### Calculated density and mean nearest-neighbour distance of crystals that contain cadmium

For 14 crystals that contain cadmium, we collect here the density and mean nearest-neighbour distance as obtained from MACE-MPA-0 calculations carried out in MACE 0.3.16. Note that the mean atomic mass is determined by the composition, not by the calculations.

| crystal | structure | density (g/cm³) | mean nearest-neighbour distance (Å) | mean atomic mass (u) |
|---|---|---|---|---|
| CdCu2 | I4_1/amd | 8.9 | 2.657 | 80 |
| ZnCdSnO4 | Imma | 6.4 | 2.086 | 51 |
| Cd3Te2Se | C222 | 6.1 | 2.818 | 112 |
| CdTiO3 | Pmc2_1 | 6.1 | 1.988 | 42 |
| MgCd2N2 | I4/mmm | 6.0 | 2.147 | 55 |
| In2CdSe4 | Ama2 | 5.1 | 2.625 | 94 |
| LiCdO2 | R-3m | 5.5 | 2.244 | 38 |
| Mg2ZnCdSeS3 | Amm2 | 3.5 | 2.468 | 50 |
| Cd4Te3Se | P4/mmm | 6.8 | 2.930 | 114 |
| Cd2B2O5 | P-1 | 4.9 | 1.569 | 36 |
| CdO | zinc blende | 6.2 | 2.230 | 64 |
| Cd4As2Se | P-6m2 | 5.2 | 2.615 | 97 |
| Li2CdSiS4 | I-4 | 2.8 | 2.278 | 35 |
| Zn5CdO6 | P31m | 5.7 | 2.016 | 45 |

Among these crystals, Cd4Te3Se has the largest mean nearest-neighbour distance, at 2.930 Å, while Cd2B2O5 has the smallest, at 1.569 Å. A larger mean nearest-neighbour distance generally goes along with a higher mean atomic mass in this set. Not every pair follows this pattern. Although Li2CdSiS4 has a larger mean nearest-neighbour distance than ZnCdSnO4, 2.278 Å versus 2.086 Å, its mean atomic mass of 35 u is lower than that of ZnCdSnO4, which is 51 u.